The table lists the distance to the site's neighbours and substitution energy of 11 point defects in crystals that contain iron, calculated with PET-OMat-S in UPET.

| crystal | crystal structure | defect | mean distance to neighbours (Å) | substitution energy (eV) |
|---|---|---|---|---|
| Ga2FeS4 | – | Sb-doped, sheet, cell of 28 atoms | 2.6800 | 0.6 |
| La2FeCoSi2 | P-4m2 | Ge-doped, cell of 24 atoms | 2.4103 | 0.3 |
| FeSi | CsCl type | Co-doped, cell of 32 atoms | 2.4019 | 0.2 |
| FeNiB | Amm2 | Pd-doped, cell of 24 atoms | 2.5413 | 0.8 |
| FeGe | P2_13 | Co-doped, cell of 32 atoms | 2.6667 | -0.2 |
| Fe5Co3 | Im-3m | Ni-doped, cell of 32 atoms | 2.4789 | 0.3 |
| FeSn | P6/mmm | Sb-doped, cell of 36 atoms | 2.6454 | 0.1 |
| Fe2CoNi2 | I4/mmm | Al-doped, cell of 25 atoms | 2.5379 | -1.1 |
| AlFe3 | Fm-3m | Sn-doped, cell of 32 atoms | 2.5699 | 1.1 |
| LiFeAs | P4/nmm | Sn-doped, cell of 24 atoms | 2.6008 | 1.3 |
| GaFe3 | Fm-3m | Ni-doped, cell of 32 atoms | 2.4819 | 0.2 |

Distance to the site's neighbours and substitution energy do not appear to be linked in any clear way here. No crystal in the table exceeds the distance to the site's neighbours of Sb-doped Ga2FeS4, 2.6800 Å, and none falls below that of Co-doped FeSi, 2.4019 Å. Only neutral defects are considered, and the reference for exchanged atoms is the pure elements.